Each row holds one of 6 crystals that contain indium. The columns give the volume per atom, shear modulus, elastic constant C12 and Debye temperature, calculated with PBEsol in GPAW.

```
crystal             volume per atom (Å³)  shear modulus (GPa)  C12 (GPa)  elastic Debye temperature (K)
MgIn3 (Cu3Au type)                 23.61                 9.70       42.6                            144
Al2InBi3 (P3m1)                    33.83                19.09       28.6                            176
InCd2CuS4 (I-42m)                  22.64                21.53       60.1                            249
In3As2N (I-4m2)                    23.16                28.17       44.4                            252
AlInSe3 (R3c)                      22.62                28.77       59.9                            268
Sc3InB (Pm-3m)                     19.89                58.18       38.4                            444
```

The shear modulus and the volume per atom tend to move in opposite directions. Where the shear modulus is higher, the volume per atom is mostly smaller. Al2InBi3 and MgIn3 go against this tendency. Al2InBi3 has the higher shear modulus of the two (19.09 GPa against 9.70 GPa). Yet its volume per atom is larger (33.83 Å³ against 23.61 Å³). The largest volume per atom in the table belongs to Al2InBi3, at 33.83 Å³. The smallest belongs to Sc3InB, at 19.89 Å³.